**Worked example: change in volume per atom and density of states near the Fermi level of point defects in crystals that contain tellurium**

Consider the 10 point defects in crystals that contain tellurium in the table below, whose change in volume per atom and density of states near the Fermi level have been obtained from PBE calculations run in VASP 6.6.1.

| crystal | crystal structure | defect | change in volume (%) | DOS within 0.4 eV of the Fermi level (states/eV per atom) |
|---|---|---|---|---|
| Fe2TeSe | P-6m2 | As-doped, cell of 32 atoms | -0.414 | 1.052 |
| Ti4TeS3 | P-6m2 | 25% W | -1.244 | 0.805 |
| CoTe2 | Pnnm | 12.5% Ni | 0.507 | 0.739 |
| CrNiTe2 | P-3m1 | 16.7% Sb | -0.941 | 0.727 |
| Ni5Te8 | P-3m1 | 12.5% I | 2.432 | 0.629 |
| TeS3 | Im-3m | Se-doped, cell of 32 atoms | -1.112 | 0.571 |
| NiPd5Te6 | P-3m1 | 5.56% Bi | 0.317 | 0.559 |
| CrTe | rock salt | Fe-doped, cell of 32 atoms | -1.291 | 0.555 |
| Ga2In3Te3Se2 | C2/m | 25% Br | 3.193 | 0.439 |
| Cd3SnTe4 | P4/mmm | In-doped, cell of 32 atoms | -0.442 | 0.264 |

In this set of crystals, knowing the change in volume per atom tells us little about the density of states near the Fermi level. The change in volume per atom ranges from -1.291 % for Fe-doped CrTe up to 3.193 % for Ga2In3Te3Se2 with 25% Br.